Each row is one of 10 crystals of space group Amm2. The mean nearest-neighbour distance, density and density of states near the Fermi level come from calculations with PBEsol. The program was Quantum ESPRESSO 7.5.

| crystal | mean nearest-neighbour distance (Å) | density (g/cm³) | DOS within 0.2 eV of the Fermi level (states/eV per atom) |
|---|---|---|---|
| TiTaAl4 | 2.70 | 5.961 | 0.42 |
| Al2B2SbN3 | 1.66 | 3.500 | 0.17 |
| Co4Ru2WMo | 2.52 | 12.399 | 0.77 |
| Mn3Ni2AgP3 | 2.25 | 7.438 | 0.64 |
| Ni2Pd4Ge3 | 2.47 | 10.200 | 0.32 |
| ZrTiVSi3 | 2.61 | 5.023 | 0.47 |
| HfTi3N2 | 2.09 | 7.567 | 0.47 |
| ZrW2MoN2 | 2.06 | 12.443 | 0.61 |
| PdPtSi | 2.44 | 12.920 | 0.21 |
| ZrTiW2N2 | 2.05 | 11.450 | 0.67 |

Of all the crystals here, TiTaAl4 has the largest mean nearest-neighbour distance: 2.70 Å. At the other end sits Al2B2SbN3, with 1.66 Å. These crystals show no clear relation between mean nearest-neighbour distance and density. HfTi3N2 and ZrTiW2N2 have almost the same mean nearest-neighbour distance: 2.09 Å and 2.05 Å. Their density differs clearly, 7.567 g/cm³ against 11.450 g/cm³.